### On the density and mean nearest-neighbour distance of crystals that contain oxygen

Calculations with PET-OMat-S+D3(BJ) in UPET 0.3.1 yield the density and mean nearest-neighbour distance of 12 crystals that contain oxygen, which the table collects.

```
crystal       structure  density (g/cm³)  mean nearest-neighbour distance (Å)
Hf3TiO8            Immm             8.19                                 2.02
Ba2TaBiO6          C2/m             7.93                                 2.18
Zr2HfGeO8          Amm2             7.03                                 1.96
Na3Cu5O4             Cm             4.60                                 1.94
PbO2               Pbcn             9.42                                 2.16
Y2Zr2O7           Fd-3m             5.44                                 2.13
CuScO2            P-6m2             4.81                                 2.09
ZrP2H2O6          P-3m1             3.01                                 1.53
H17C20N2ClO4         P1             1.48                                 1.17
Ta3NbO10             P1             7.76                                 1.90
ScGaO3             C2/m             4.52                                 1.90
Na2Zn2O3       P4_32_12             4.14                                 2.04
```

On the whole, a higher density goes with a larger mean nearest-neighbour distance. The tendency does not hold for Ta3NbO10 and Na2Zn2O3. Although Ta3NbO10 has a higher density (7.76 g/cm³, compared with 4.14 g/cm³), its mean nearest-neighbour distance is smaller: 1.90 Å against 2.04 Å. Whether every one of these crystals can actually be made is not settled by such calculations. Some are known only on paper.